Here we have 10 films with (010) faces, and for each one the table lists the ionisation energy, electron affinity and minimum direct gap, which we calculated with WC in GPAW 26.7.0. Just so it's clear, the relaxation of the structures was done earlier, with r2SCAN.

```
crystal          crystal structure              film  ionisation energy (eV)  electron affinity (eV)  minimum direct gap (eV)
Sr3As4(010)                   Fdd2             8.9 Å                    3.27                     2.6                      0.8
Si4GeSn(010)                  Imm2  12.0 Å, H-capped                    4.10                     3.7                      0.4
ZrGeO4(010)                 P2_1/c             7.0 Å                    7.39                     4.6                      2.8
Tl3AsSe2S(010)                  Cm             9.6 Å                    4.56                     3.3                      1.3
Li5AlO4(010)                  Pmmn             6.4 Å                    4.73                     1.5                      3.2
Ge2BiSbTe5(010)                 Cm             9.1 Å                    4.52                     4.4                      0.2
SiGeO4(010)                   Cmmm             9.2 Å                    7.55                     5.4                      2.2
GaIn2SbAs2(010)               Imm2            12.9 Å                    4.56                     4.1                      0.5
CuAsS(010)                    Pnma             5.6 Å                    4.90                     4.0                      0.9
CdPbAsP(010)                    Cc             4.3 Å                    5.16                     4.3                      1.1
```

Now compare ionisation energy with minimum direct gap: crystals with a higher ionisation energy mostly have a larger minimum direct gap too. If you compare Ge2BiSbTe5(010) with Sr3As4(010), it goes against the trend. Ge2BiSbTe5(010) has the higher ionisation energy (4.52 eV against 3.27 eV), and still its minimum direct gap (0.2 eV) is smaller than that of Sr3As4(010) (0.8 eV). For ionisation energy, the two ends are SiGeO4(010) at 7.55 eV and Sr3As4(010) at 3.27 eV. Averaged over the 3 crystals that contain oxygen, the ionisation energy is 6.56 eV, while the others come to 4.44 eV.